Listed here are 15 point defects in crystals that contain selenium together with their change in volume per atom and distance to the site's neighbours, each value having been calculated at the MACE-MPA-0 level in MACE.

| crystal | crystal structure | defect | change in volume (%) | mean distance to neighbours (Å) |
|---|---|---|---|---|
| Pb2SeS | C2/m | 12.5% Al | -3.508 | 2.649 |
| Pb5Se4S | Immm | 25% P | -3.161 | 2.963 |
| Cu2GeSe3 | Imm2 | S-doped, cell of 30 atoms | -1.159 | 2.278 |
| ZnCd4Te4Se | I-4m2 | Al-doped, cell of 50 atoms | -0.648 | 2.679 |
| PbSe | rock salt | 12.5% Bi | -0.488 | 3.040 |
| Zn5TeSe2S2 | I-4m2 | 10% Al | -0.103 | 2.314 |
| CaCu2SnSe4 | I-4 | Co-doped, cell of 32 atoms | -0.100 | 2.409 |
| Cd4SeS3 | Amm2 | As-doped, cell of 32 atoms | 0.275 | 2.588 |
| Zn3Cd3SeS5 | P3m1 | P-doped, cell of 36 atoms | 0.366 | 2.480 |
| Zn2CdSeS2 | Imm2 | Br-doped, cell of 30 atoms | 0.442 | 2.765 |
| Zn3CdSe2S2 | P3m1 | 16.7% Al | 0.857 | 2.394 |
| Ga4CdSb4Se | R3m | Bi-doped, cell of 40 atoms | 1.034 | 2.801 |
| Cu2ZnSnSe4 | I-42m | Mn-doped, cell of 32 atoms | 1.245 | 2.529 |
| Cd3SeS2 | P-3m1 | 5.56% Bi | 1.438 | 2.960 |
| Li2ZnSeO | P4/mmm | Pb-doped, cell of 40 atoms | 7.517 | 2.419 |

- The distance to the site's neighbours ranges from 2.278 Å for S-doped Cu2GeSe3 to 3.040 Å for PbSe with 12.5% Bi.
- No clear relation between the distance to the site's neighbours and the change in volume per atom appears in this table.
- Averaged over the 3 crystals that contain lead, the distance to the site's neighbours is 2.884 Å. For the remaining crystals the average is 2.551 Å.
- For Co-doped CaCu2SnSe4 the distance to the site's neighbours is 2.409 Å and for Pb-doped Li2ZnSeO it is 2.419 Å, nearly the same value, but the change in volume per atom is -0.100 % for the former and 7.517 % for the latter.